**Table of crystals that contain silver with basal-plane Drude plasma energy, product of resistivity and mean free path, Fermi velocity and minimum optical phonon frequency**

6 crystals that contain silver, each with its basal-plane Drude plasma energy, product of resistivity and mean free path, Fermi velocity and minimum optical phonon frequency. The numbers come from my PBE calculations in VASP 6.6.1.

| crystal | basal-plane Drude plasma energy (eV) | resistivity × mean free path (×10⁻¹⁶ Ω m²) | mean Fermi velocity (×10⁵ m/s) | min. optical phonon at Γ (cm⁻¹) |
|---|---|---|---|---|
| Al3Ag (P4/mmm) | 10.087 | 7.467 | 10.950 | 67.72 |
| CuAgSn2 (P-3m1) | 7.831 | 10.285 | 10.235 | 88.03 |
| In3Ag (P4/mmm) | 8.486 | 9.751 | 9.742 | 16.81 |
| NiAgSn2 (P-3m1) | 6.917 | 10.947 | 7.527 | 93.18 |
| CoAg (P4/nmm) | 6.529 | 8.465 | 3.653 | 86.21 |
| AlCoAgPt (P4mm) | 4.782 | 10.229 | 2.747 | 89.42 |

Al3Ag has the highest Fermi velocity in the table, 10.950 ×10⁵ m/s. AlCoAgPt has the lowest, 2.747 ×10⁵ m/s. A higher Fermi velocity tends to go with a higher basal-plane Drude plasma energy, though not in every case. One exception: CuAgSn2 has a higher Fermi velocity than In3Ag, 10.235 ×10⁵ m/s against 9.742 ×10⁵ m/s, but its basal-plane Drude plasma energy is lower, 7.831 eV against 8.486 eV.